Net spin moments per atom of crystals that contain manganese

Here we give the net spin moments per atom for 10 crystals that contain manganese. These are calculated values, obtained with r2SCAN in VASP. Before these calculations, all structures were relaxed with a different method, PBEsol. The mean atomic mass is not a calculated result. It follows directly from the chemical formula.

```
crystal         structure  net moment per atom (μB)  mean atomic mass (u)
MnAl2Te4             Fmm2                       0.0                  88.5
MnNi                 Amm2                       0.0                  56.8
MnO                  R-3m                       0.0                  35.5
Mn3Pt               P-4m2                       0.0                  90.0
Ca2TiMnO6           Fm-3m                       0.3                  27.9
MnIn2AgSe2S2         Fmm2                       0.6                  76.8
V2MnNiO7               C2                       0.6                  29.8
MnCuO2               C2/m                       1.0                  37.6
Mn3Fe3Sn2           P-6m2                       1.9                  71.2
MnSb          zinc blende                       2.0                  88.3
```

Set against the mean atomic mass, the net spin moment per atom of these crystals shows no evident trend.